## Results for point defects in crystals that contain barium: maximum gap near the Fermi level and defect formation energy

I ran PBEsol calculations in VASP for 11 point defects in crystals that contain barium, and the table gives the resulting maximum gap near the Fermi level and defect formation energy.

| crystal | crystal structure | defect | max. gap near the Fermi level (eV) | defect formation energy (eV) |
|---|---|---|---|---|
| BaBrF | P4/nmm | Br interstitial, cell of 25 atoms | 2.972 | 2.237 |
| Ba2ZnN2 | I4/mmm | Ba interstitial, cell of 26 atoms | 0.277 | 2.306 |
| BaIF | P4/nmm | I interstitial, cell of 25 atoms | 0.824 | 2.852 |
| BaIBr | – | Br vacancy, sheet, cell of 35 atoms | 3.357 | 4.183 |
| BaNa2S2 | P-3m1 | S vacancy, cell of 29 atoms | 1.816 | 4.311 |
| Ba2ZnWO6 | Fm-3m | Zn-on-Ba antisite, cell of 30 atoms | 2.565 | 5.595 |
| Ba2HfTiO6 | Amm2 | O vacancy (next to 1 Hf and 1 Ti), cell of 29 atoms | 2.212 | 6.242 |
| BaSr7Ti8O24 | Pm-3m | Sr vacancy (site 3 of 3), cell of 39 atoms | 1.962 | 8.768 |
| BaTiO3 | cubic perovskite | Ba vacancy, cell of 34 atoms | 1.742 | 8.861 |
| BaSnO3 | cubic perovskite | Ba vacancy, cell of 34 atoms | 0.793 | 8.964 |
| Ba2ZnMoO6 | Fm-3m | Zn-on-Mo antisite, cell of 40 atoms | 2.002 | 9.467 |

I see no clear relation between the defect formation energy and the maximum gap near the Fermi level in this table.

The defects are neutral, and their energies refer to atoms exchanged with the pure elements.